### Films that contain lithium compared by electron affinity, band gap and ionisation energy

For 7 films that contain lithium we calculated the electron affinity, band gap and ionisation energy with revTPSS, using VASP. The results are collected in the table below. Keep in mind that the geometries come from an earlier relaxation with PBE.

| crystal | crystal structure | film | electron affinity (eV) | band gap (eV) | ionisation energy (eV) |
|---|---|---|---|---|---|
| Li4SeS(11-20) | R-3m | 10.4 Å | 2.0 | 3.4 | 5.34 |
| Li2SnN2(10-11) | P-3m1 | 7.6 Å | 2.6 | 1.2 | 3.81 |
| BaLiBi(10-10) | P-62m | 14.5 Å | 2.0 | 0.5 | 2.56 |
| LiAlO2(001) | P4_12_12 | 9.4 Å | 2.4 | 3.9 | 6.32 |
| LiNO2(110) | Imm2 | 13.9 Å | 4.0 | 2.3 | 6.32 |
| LiCoO2(11-20) | P6_3mc | 5.7 Å | 4.5 | 0.2 | 4.68 |
| LiInTe2(110) | I-42d | 13.8 Å | 3.9 | 1.8 | 5.69 |

Of the crystals listed, LiAlO2(001) has the largest band gap (3.9 eV) and LiCoO2(11-20) has the smallest band gap (0.2 eV). In most rows, a larger band gap is paired with a higher ionisation energy. Treat this as a tendency, not a rule. When Li4SeS(11-20) and LiNO2(110) are compared, the tendency is reversed: Li4SeS(11-20) has the larger band gap, 3.4 eV against 2.3 eV, yet its ionisation energy is lower, 5.34 eV against 6.32 eV.